For 13 crystals of two elements, density and mean nearest-neighbour distance were calculated with SevenNet-l3i5 using SevenNet 0.13.0. The results are given below. Mean atomic masses are obtained from the formulas, not from the calculations.

```
crystal	structure	density (g/cm³)	mean nearest-neighbour distance (Å)	mean atomic mass (u)
CrB2	P6/mmm	5.3	1.90	24.54
AlN	P6_3/mmc	3.4	1.91	20.49
BeBr2	P3_121	3.5	2.20	56.27
Ni3S4	Fd-3m	4.8	2.21	43.47
Si3Ge	Pmn2_1	3.1	2.38	39.22
NiSi	CsCl type	6.4	2.45	43.39
Ti3Pt	Pm-3n	8.8	2.60	84.67
SrO	rock salt	4.9	2.60	51.81
TiCu	CsCl type	6.3	2.67	55.71
GaPd3	Cu3Au type	10.6	2.78	97.25
TiAu	Pmma	11.9	2.83	122.42
Ti3Ag	Cu3Au type	6.1	2.90	62.87
YIn3	Cu3Au type	7.1	3.29	108.34
```

On the whole, mean nearest-neighbour distance follows mean atomic mass. Entries with a higher mean atomic mass mostly show a larger mean nearest-neighbour distance. Compare BeBr2 (mean atomic mass 56.27 u, mean nearest-neighbour distance 2.20 Å) with NiSi (mean atomic mass 43.39 u, mean nearest-neighbour distance 2.45 Å). Here the crystal with the higher mean atomic mass has the smaller mean nearest-neighbour distance.